### Crystals of three elements: mean nearest-neighbour distance, density and formation energy

All values below are calculated results, not measurements: mean nearest-neighbour distance, density and formation energy of 8 crystals of three elements, obtained with PBE using VASP. The densities here are from PBE, which usually gives slightly too large volumes and therefore slightly too low densities.

```
crystal	structure	mean nearest-neighbour distance (Å)	density (g/cm³)	formation energy (eV/atom)
La2Ru2I	P6_3/mmc	2.97	6.891	-0.646
Zr3Ti5Si8	Pmm2	2.65	4.743	-0.526
ZrNiP	P-62m	2.47	6.948	-1.072
Si6GeSn	R3m	2.42	3.325	0.078
Ga7CCl12	R-3	2.40	3.409	-0.643
CoRu3Si8	Pm-3m	2.34	5.553	-0.304
In8P3N5	P3m1	2.29	5.744	0.109
AgGeN	P6_3mc	2.25	7.351	0.297
```

Of all entries, AgGeN has the highest formation energy, at 0.297 eV/atom. ZrNiP has the lowest, at -1.072 eV/atom. Sorting by mean nearest-neighbour distance roughly reverses the order by formation energy, with a larger mean nearest-neighbour distance usually meaning a lower formation energy. The tendency breaks for La2Ru2I and ZrNiP. Although the mean nearest-neighbour distance of La2Ru2I (2.97 Å) is larger than that of ZrNiP (2.47 Å), the formation energy of La2Ru2I (-0.646 eV/atom) is higher than that of ZrNiP (-1.072 eV/atom). Si6GeSn and Ga7CCl12 have nearly the same mean nearest-neighbour distance (2.42 Å and 2.40 Å) but clearly different formation energy (0.078 eV/atom and -0.643 eV/atom).